### Table of electron affinity and band gap for films with (010) faces

This page lists the electron affinity and band gap of 18 films with (010) faces. I calculated all values with PBEsol in Quantum ESPRESSO 7.5.

| crystal | crystal structure | film | electron affinity (eV) | band gap (eV) |
|---|---|---|---|---|
| CaH2(010) | Pnma | 5.3 Å | 1.171 | 3.1 |
| KClO3(010) | – | 11 Å, O at the surface | 1.626 | 5.1 |
| La2MgTiO6(010) | P2_1/c | 8.4 Å | 2.823 | 3.1 |
| MgGeN2(010) | Pna2_1 | 6.6 Å | 3.435 | 2.0 |
| HfTiO4(010) | P2_12_12 | 10.2 Å | 3.859 | 2.9 |
| ZnCd2Te3(010) | Imm2 | 13.5 Å | 3.864 | 1.3 |
| TaAlO4(010) | C2/c | 15.0 Å | 3.950 | 3.1 |
| SiGe(010) | Imm2 | 12.9 Å, H-capped | 3.954 | 0.4 |
| Ga3SbAs2(010) | Cc | 10.7 Å | 4.000 | 0.7 |
| Ga2AsN(010) | Cm | 10.7 Å | 4.006 | 1.3 |
| TaNbO5(010) | Cm | 7.7 Å | 4.059 | 2.4 |
| Al2BAs3(010) | – | 11 Å, As at the surface | 4.103 | 0.5 |
| Hg4TeSeS2(010) | Cm | 4.3 Å | 4.121 | 1.2 |
| AlGa2N3(010) | Immm | 6.2 Å | 4.163 | 0.4 |
| Ga3AsP2(010) | Imm2 | 17.5 Å | 4.306 | 0.8 |
| Al6SbAs3P2(010) | Cm | 12.1 Å | 4.482 | 0.7 |
| AlAuS3(010) | Cc | 5.6 Å | 5.058 | 1.1 |
| GeSnO4(010) | P2_1/c | 9.8 Å | 6.464 | 1.2 |

Sorting by electron affinity puts the crystals roughly, but not exactly, in order of falling band gap. GeSnO4(010) does not fit the trend. Compared with SiGe(010), its electron affinity is larger (6.464 eV against 3.954 eV), while its band gap is larger (1.2 eV against 0.4 eV). Electron affinity ranges from 1.171 eV for CaH2(010) up to 6.464 eV for GeSnO4(010). I would not tell TaAlO4(010) and SiGe(010) apart by electron affinity (3.950 eV and 3.954 eV), but their band gap values, 3.1 eV and 0.4 eV, differ clearly.